### Computed transverse speed of sound and shear modulus for crystals of space group C2 that contain tellurium

Below: transverse speed of sound and shear modulus for 12 crystals of space group C2 that contain tellurium, as calculated with PET-OMat-S in UPET.

```
crystal        transverse speed of sound (km/s)  shear modulus (GPa)
BeCu2GeTe2Se2                             2.244                 27.7
Zn4Te2SeS                                 2.198                 24.6
In2Cu2TeS3                                2.126                 22.9
Zn4Hg2Te4SeS                              1.780                 19.3
Zn3Cd4HgTe8                               1.679                 16.2
Mg2Cd2TeSe3                               1.852                 15.2
Cd2HgTeSeS                                1.562                 14.5
CdHg5Te2Se2S2                             1.409                 14.0
Mg4Hg2Te4SeS                              1.673                 13.5
AlIn3Ag4Te8                               1.559                 13.5
Al3In5Te8                                 1.526                 12.5
Al2GaIn5Te8                               1.476                 11.9
```

The table showed a tendency for the shear modulus to be higher in crystals whose transverse speed of sound was higher. Against this tendency, the shear modulus of Al3In5Te8 (12.5 GPa) was lower than that of CdHg5Te2Se2S2 (14.0 GPa), even though Al3In5Te8 had the higher transverse speed of sound (1.526 km/s against 1.409 km/s). For the 3 crystals that contain aluminium, the mean shear modulus came to 12.6 GPa. For the remaining crystals it came to 18.7 GPa. Calculations like these do not tell whether a crystal can be made. Some of the crystals listed exist only on paper.